**Table of films that contain indium with their surface energy, ionisation energy and electron affinity**

The table below lists the surface energy, ionisation energy and electron affinity of 9 films that contain indium, all calculated with PBEsol in VASP.

```
crystal           crystal structure   film  surface energy (J/m²)  ionisation energy (eV)  electron affinity (eV)
In2IBr(010)                    Amm2  9.3 Å                   0.15                    5.00                   3.658
InSb(11-20)                wurtzite  6.9 Å                   0.41                    4.94                   4.285
In2SbP(11-20)                  P3m1  6.6 Å                   0.44                    5.04                   4.398
AlInSbAs(11-20)                 R3m  6.5 Å                   0.51                    4.95                   4.847
Al2InAsN2(11-20)               P3m1  7.0 Å                   0.67                    4.69                   4.567
InHO2(100)                   Pmn2_1  4.9 Å                   1.38                    6.11                   4.637
VInC2(11-20)                    R3m  6.8 Å                   1.67                    4.09                   3.901
YAlInN3(11-20)                 P3m1  4.8 Å                   2.09                    3.82                   3.721
Sc2GaInN4(010)               P2_1/m  7.9 Å                   2.22                    4.06                   3.362
```

- The surface energy and the ionisation energy tend to move in opposite directions here. Where the surface energy is higher, the ionisation energy is usually lower.
- It doesn't hold for InHO2(100) and InSb(11-20). With 1.38 J/m² against 0.41 J/m², InHO2(100) has the higher surface energy of the two, yet its ionisation energy (6.11 eV) is higher than that of InSb(11-20) (4.94 eV).
- The ionisation energy ranges from 3.82 eV for YAlInN3(11-20) up to 6.11 eV for InHO2(100).